**Notes on crystals that contain zinc: elastic constant C13 and elastic constant C33**

Calculations with PET-OMat-S+D3(BJ) in UPET give the elastic constant C13 and elastic constant C33 of 13 crystals that contain zinc. The table collects the results.

\begin{tabular}{lrrr}
\hline
crystal & structure & C13 (GPa) & C33 (GPa) \\
\hline
ZrZnI6 & R3 & 3 & 23 \\
CsZnSb & P-6m2 & 6 & 36 \\
CsZnP & P-6m2 & 9 & 60 \\
Zn4P2IBr & P3m1 & 10 & 39 \\
Zn4Te3Se & P3m1 & 29 & 102 \\
Zn2TeSe & P3m1 & 30 & 108 \\
Zn3CdTe2Se2 & P3m1 & 33 & 99 \\
ZnCdHgSe3 & P3m1 & 36 & 92 \\
ZnCdSe2 & R3m & 38 & 99 \\
Zn5Te3Se2 & I-4m2 & 43 & 71 \\
Zn2BeSeS2 & P3m1 & 44 & 157 \\
ZnCu2GeSe4 & I-4 & 55 & 87 \\
ZnSiN2 & R-3m & 133 & 476 \\
\hline
\end{tabular}

Crystals with a higher elastic constant C33 tend to have a higher elastic constant C13 as well. The rule is not strict. Zn4Te3Se is an exception. Its elastic constant C33 is higher than that of Zn5Te3Se2 (102 GPa against 71 GPa). Yet its elastic constant C13, 29 GPa, is lower than that of Zn5Te3Se2, 43 GPa. Among these crystals, the elastic constant C13 of ZnSiN2 is highest, namely 133 GPa. That of ZrZnI6 is lowest, namely 3 GPa.